The table lists the surface energy and work function of 7 films with (100) faces, calculated with r2SCAN in VASP 6.6.1.

| crystal | crystal structure | film | surface energy (J/m²) | work function (eV) |
|---|---|---|---|---|
| HfCoNiSi2(100) | P4/nmm | 7.4 Å | 2.6 | 4.64 |
| Ru2Si(100) | Pnma | 7.9 Å | 2.6 | 4.46 |
| GaNi7P2(100) | I4/mmm | 7.2 Å | 1.8 | 4.69 |
| CoIrSiGe(100) | P2_1 | 9.2 Å | 1.6 | 4.63 |
| YScSb(100) | P4/nmm | 6.4 Å | 1.2 | 3.51 |
| CaPd2Ge2(100) | I4/mmm | 8.5 Å | 1.1 | 4.09 |
| Ba2IrO4(100) | I4/mmm | 6.0 Å | 1.0 | 3.19 |

The surface energy and the work function tend to rise together: a higher surface energy usually goes with a larger work function. Ru2Si(100) goes against this tendency: its surface energy is higher than that of GaNi7P2(100) (2.6 J/m² against 1.8 J/m²), yet its work function is smaller (4.46 eV against 4.69 eV). For the 3 crystals that contain silicon, the mean work function comes to 4.58 eV. The remaining crystals have a mean of 3.87 eV. The largest work function belongs to GaNi7P2(100), at 4.69 eV, while Ba2IrO4(100) has the smallest, at 3.19 eV.